### Crystals that contain selenium compared by band gaps

Below are 6 crystals that contain selenium with their band gaps, as calculated using SIESTA with PBEsol. Before these calculations, all structures were relaxed using PBE. Mean atomic mass in the table comes from the chemical formula, not from the calculations.

\begin{tabular}{lrrr}
\hline
crystal & structure & mean atomic mass (u) & band gap (eV) \\
\hline
MnNiTeSe & P3m1 & 80.1 & 0.0 \\
GeSeS & Imma & 61.2 & 0.0 \\
ZnCdSeS & P3m1 & 72.2 & 0.7 \\
Ga2TeSe & P4/mbm & 86.5 & 0.3 \\
Mg6TeSe2S3 & P4/mmm & 44.0 & 1.5 \\
La4Se3N2 & Pnnm & 91.2 & 1.1 \\
\hline
\end{tabular}

No clear relation between mean atomic mass and band gap shows up in this table.

For band gaps, PBEsol usually underestimates the measured values.